Calculated formation energy, density and mean nearest-neighbour distance of crystals of space group R3m that contain iridium

The table lists formation energy, density and mean nearest-neighbour distance for 6 crystals of space group R3m that contain iridium. All values were calculated with r2SCAN in VASP.

| crystal | formation energy (eV/atom) | density (g/cm³) | mean nearest-neighbour distance (Å) |
|---|---|---|---|
| LaCe2Ir9 | -0.640 | 16.43 | 2.755 |
| La2CeIr9 | -0.621 | 16.22 | 2.754 |
| TiTaNb2Ir8 | -0.313 | 16.77 | 2.642 |
| AlCu2Ir | -0.269 | 11.26 | 2.470 |
| Co2Ni2IrSi10 | -0.433 | 5.95 | 2.303 |
| IrHS2 | -0.368 | 6.38 | 1.838 |

LaCe2Ir9 has the largest mean nearest-neighbour distance in the table, 2.755 Å. The smallest mean nearest-neighbour distance belongs to IrHS2, with 1.838 Å. Sorted by mean nearest-neighbour distance, the crystals show a mostly rising density. A crystal with a larger mean nearest-neighbour distance usually has a higher density. LaCe2Ir9 does not follow this. Its mean nearest-neighbour distance is larger than that of TiTaNb2Ir8, 2.755 Å against 2.642 Å. Yet its density is lower: 16.43 g/cm³ against 16.77 g/cm³.